The table gives calculated maximum atomic spin moment, density of states near the Fermi level and degree of spin polarisation near the Fermi level for 8 crystals that contain palladium. The calculations were done in VASP at the PBEsol level.

| crystal | max. spin moment of an atom (μB) | DOS within 0.2 eV of the Fermi level (states/eV per atom) | degree of spin polarisation (%) |
|---|---|---|---|
| Ni2Pd (P-6m2) | 0.77 | 1.980 | 79.9 |
| Co7Pd (Fmmm) | 1.68 | 1.117 | 73.8 |
| Co4NiPd3 (Amm2) | 1.82 | 1.026 | 71.5 |
| CoPd (P4/mmm) | 1.88 | 1.226 | 76.3 |
| CoNiPd2 (Cm) | 1.92 | 1.150 | 74.0 |
| FeCo2Pd (Pmmm) | 2.60 | 0.965 | 66.7 |
| Fe2Co3Pd3 (R-3m) | 2.87 | 1.006 | 71.5 |
| Fe2Ni3Pd2Pt (Pmm2) | 3.10 | 0.836 | 59.7 |

Most of the time, the crystals whose degree of spin polarisation near the Fermi level is higher are also the ones whose density of states near the Fermi level is higher.